## Calculated volume per atom and minimum direct gap of crystals of four elements

For 12 crystals of four elements, the table gives volume per atom and minimum direct gap as calculated with PBE in the unnamed code.

```
crystal,volume per atom (Å³),minimum direct gap (eV)
Y4AlGaN6 (Cm),15.57,2.0
LaY2GaO6 (P3m1),13.61,2.0
Rb2SnPbI6 (P4/mmm),50.89,0.8
RbGeIBr2 (P4/mmm),36.88,0.5
La2ScAlO6 (P-6m2),14.54,3.3
Ba2HfTiO6 (Fm-3m),13.88,2.4
Al2Ga2AsP3 (Amm2),21.53,1.4
KScSn2O6 (P4/mmm),13.19,2.0
LaAgSO (I-4m2),20.58,1.6
LiH2ClO (Cmcm),11.51,5.4
Ca2ScTaO6 (I4/m),12.62,3.7
Sc2Al3CuO8 (P1),10.91,2.1
```

The volume per atom mostly falls as the minimum direct gap rises: a larger minimum direct gap tends to mean a smaller volume per atom. La2ScAlO6 and KScSn2O6 run against this: La2ScAlO6 has the larger minimum direct gap (3.3 eV against 2.0 eV), yet its volume per atom is larger (14.54 Å³ against 13.19 Å³). The 8 crystals that contain oxygen have a mean volume per atom of 13.86 Å³, the others one of 31.22 Å³.